Survey of maximum atomic spin moment and maximum gap near the Fermi level across point defects in crystals that contain fluorine

For 13 point defects in crystals that contain fluorine, the maximum atomic spin moment and maximum gap near the Fermi level were calculated with PBE using CP2K 2026.2, and the results are collected in the table below. Structural relaxation was carried out separately, with PBEsol, before the present calculations were run.

| crystal | crystal structure | defect | max. spin moment of an atom (μB) | max. gap near the Fermi level (eV) |
|---|---|---|---|---|
| BaBrF | P4/nmm | Ba vacancy, cell of 23 atoms | 0.000 | 5.707 |
| CsRbNiF6 | F-43m | Ba-doped, cell of 36 atoms | 0.201 | 1.507 |
| PbF2 | Immm | 6.25% O, +1.6% biaxial strain in the (110) plane | 0.511 | 3.050 |
| Tl2SiF6 | Fm-3m | Tl vacancy, cell of 35 atoms | 0.601 | 4.715 |
| Rb4TiPtF12 | P-3m1 | F vacancy (5-fold site), cell of 35 atoms | 0.712 | 1.103 |
| SnF2 | P4_12_12 | 25% In | 0.837 | 1.558 |
| GaF3 | R-3c | 16.7% S | 0.949 | 0.942 |
| ZrPbS2F2 | – | Zr-on-Pb antisite, sheet, cell of 24 atoms | 1.487 | 1.545 |
| Nb2Ag2N3F3 | C2 | 25% Co | 1.984 | 0.418 |
| ZrVF6 | Fm-3m | Ta-doped, cell of 32 atoms | 2.857 | 0.421 |
| RbVF3 | cubic perovskite | Sn-doped, cell of 40 atoms | 3.024 | 1.386 |
| CrF2 | P2_1/c | 6.25% O, −1.2% biaxial strain in the (100) plane | 4.045 | 0.269 |
| Fe2TeSO8F2 | C2 | O interstitial, cell of 29 atoms | 4.117 | 0.805 |

The largest maximum gap near the Fermi level in the table belongs to the Ba vacancy in BaBrF (5.707 eV). The smallest maximum gap near the Fermi level belongs to CrF2 with 6.25% O (0.269 eV). Crystals with a larger maximum atomic spin moment tend, on the whole, to have a smaller maximum gap near the Fermi level.

One departure from the trend involves the Zr-on-Pb antisite in ZrPbS2F2 and the F vacancy in Rb4TiPtF12. The maximum atomic spin moment is 1.487 μB for the Zr-on-Pb antisite in ZrPbS2F2 and 0.712 μB for the F vacancy in Rb4TiPtF12, whereas the maximum gap near the Fermi level is 1.545 eV and 1.103 eV respectively, so the maximum gap near the Fermi level of the Zr-on-Pb antisite in ZrPbS2F2 is larger despite its larger maximum atomic spin moment. The comparison of the Tl vacancy in Tl2SiF6 with Ba-doped CsRbNiF6 gives a further counter-example. The maximum atomic spin moment of the Tl vacancy in Tl2SiF6 is larger (0.601 μB versus 0.201 μB), yet its maximum gap near the Fermi level is larger, at 4.715 eV as opposed to 1.507 eV.